## Young's modulus, density, transverse speed of sound and longitudinal speed of sound for a set of crystals that contain silver

This table collects calculated Young's modulus, density, transverse speed of sound and longitudinal speed of sound for 10 crystals that contain silver. The calculations were carried out in MACE with MACE-MPA-0.

| crystal | structure | Young's modulus (GPa) | density (g/cm³) | transverse speed of sound (km/s) | longitudinal speed of sound (km/s) |
|---|---|---|---|---|---|
| Cu3AgRh2 | Pm | 147.57 | 10.079 | 2.3 | 4.7 |
| Na7AgB4O10 | P1 | 55.60 | 2.934 | 2.7 | 5.2 |
| Al3CoAg | P3m1 | 163.14 | 5.316 | 3.5 | 6.2 |
| FeAgAs | P4/nmm | 79.26 | 8.559 | 1.8 | 4.2 |
| AgAu3Sn4 | Pmma | 37.14 | 10.187 | 1.1 | 2.9 |
| BaAgBi | P6_3/mmc | 48.03 | 7.472 | 1.6 | 2.7 |
| Ag2AuSn | Pmm2 | 41.62 | 11.304 | 1.1 | 2.8 |
| Co3Ag3Sn2 | Pmm2 | 83.01 | 9.426 | 1.8 | 3.7 |
| Mg2Ag5 | C2/m | 65.82 | 7.671 | 1.8 | 3.7 |
| In2Ag3BiO6 | C2/m | 72.53 | 7.186 | 1.9 | 4.2 |

Looking at the density, the two ends of the range are Ag2AuSn at 11.304 g/cm³ and Na7AgB4O10 at 2.934 g/cm³. In most cases a higher density goes with a lower transverse speed of sound. One exception concerns Cu3AgRh2 and BaAgBi. The density is higher for Cu3AgRh2 (10.079 g/cm³) than for BaAgBi (7.472 g/cm³), while the transverse speed of sound of Cu3AgRh2, at 2.3 km/s, is higher than that of BaAgBi, at 1.6 km/s. If the table is split into the 3 crystals that contain tin and the remainder, the mean density is 10.306 g/cm³ for the first group and 7.031 g/cm³ for the second. Cu3AgRh2 and AgAu3Sn4 have almost the same density (10.079 g/cm³ and 10.187 g/cm³), but their transverse speed of sound differs clearly, at 2.3 km/s and 1.1 km/s.